**Table of formation energy and minimum direct gap for crystals that contain lead**

The table below gives the formation energy and minimum direct gap of 8 crystals that contain lead, as calculated with PBE in GPAW 26.7.0.

\begin{tabular}{lrrr}
\hline
crystal & structure & formation energy (eV/atom) & minimum direct gap (eV) \\
\hline
Mg5PbSe6 & P3m1 & -1.10 & 1.9 \\
CaPb2Cl6 & I4/mmm & -1.45 & 2.5 \\
PbAs2O6 & P-31m & -1.22 & 2.5 \\
ZrTi2Pb3O9 & P4mm & -2.34 & 2.8 \\
Ti2SnPb3O9 & P4mm & -1.98 & 2.4 \\
Cd5PbTe5Se & P3m1 & -0.43 & 0.5 \\
TiSnPb2O6 & Pm & -1.82 & 1.9 \\
SiGePbN4 & Pm & 0.17 & 0.5 \\
\hline
\end{tabular}

A tendency is apparent: the minimum direct gap is mostly smaller in those crystals where the formation energy is higher. The tendency does not hold for PbAs2O6 and TiSnPb2O6. With a formation energy of -1.22 eV/atom, PbAs2O6 lies above TiSnPb2O6 at -1.82 eV/atom, yet the minimum direct gap of PbAs2O6 is larger, with 2.5 eV against 1.9 eV. Of the crystals in the table, SiGePbN4 has the highest formation energy, at 0.17 eV/atom, and ZrTi2Pb3O9 the lowest, at -2.34 eV/atom.